Calculations with PBEsol in VASP 6.6.1 have given us the substitution energy, maximum atomic spin moment and distance to the site's neighbours of 10 hafnium-doped crystals that contain oxygen, which are set out in the table below.

| crystal | crystal structure | defect | substitution energy (eV) | max. spin moment of an atom (μB) | mean distance to neighbours (Å) |
|---|---|---|---|---|---|
| Li2NbBiO6 | R3 | Hf-doped, cell of 40 atoms | -6.705 | 0.111 | 2.08 |
| LiBiO3 | R3c | Hf-doped, cell of 40 atoms | -6.186 | 0.084 | 2.07 |
| VBO3 | R-3c | Hf-doped, cell of 40 atoms | -2.772 | 2.051 | 2.07 |
| Li2NbAsO6 | R3 | Hf-doped, cell of 40 atoms | 0.502 | 0.092 | 2.07 |
| NbAlO4 | C2/m | Hf-doped, cell of 36 atoms | 0.568 | 0.381 | 2.06 |
| LuYTa2O8 | C2 | Hf-doped, cell of 24 atoms | 0.861 | 0.161 | 2.01 |
| Li2TaSbO6 | R3 | Hf-doped, cell of 40 atoms | 0.919 | 0.075 | 2.06 |
| Y2AlGaO6 | R3 | Hf-doped, cell of 40 atoms | 1.880 | 0.319 | 2.17 |
| La2TiZnO6 | R-3 | Hf-doped, cell of 30 atoms | 1.910 | 0.425 | 2.06 |
| Y2Si2O7 | C2/m | Hf-doped, cell of 33 atoms | 2.692 | 0.421 | 2.14 |

Of all the entries, Hf-doped Y2AlGaO6 shows the largest distance to the site's neighbours, namely 2.17 Å, and Hf-doped LuYTa2O8 the smallest, namely 2.01 Å. As far as this table shows, the distance to the site's neighbours and the maximum atomic spin moment vary independently of each other.

All defects considered here are neutral, with energies given for atoms exchanged with the pure elements.